**Calculated band gaps for crystals of space group I4/mcm that contain oxygen**

The table lists band gaps for 6 crystals of space group I4/mcm that contain oxygen, calculated with PBEsol in VASP 6.6.1. Before these calculations, the structures were relaxed with PBE. The mean atomic mass is not a result of the calculations. It follows directly from the formula.

\begin{tabular}{lrr}
\hline
crystal & band gap (eV) & mean atomic mass (u) \\
\hline
SrTiO3 & 1.851 & 36.70 \\
LaAlO3 & 3.446 & 42.78 \\
SrZrO3 & 3.590 & 45.37 \\
SrRuO3 & 0.000 & 47.34 \\
SrSnO3 & 1.479 & 50.87 \\
SrHfO3 & 3.981 & 62.82 \\
\hline
\end{tabular}

For the band gap, the two ends of the table are SrRuO3 at 0.000 eV and SrHfO3 at 3.981 eV. The band gaps do not follow the mean atomic masses in any recognisable pattern. The band gap grows steadily along SrTiO3 1.851 eV, SrZrO3 3.590 eV, SrHfO3 3.981 eV, where a single element is replaced by the next one down its group.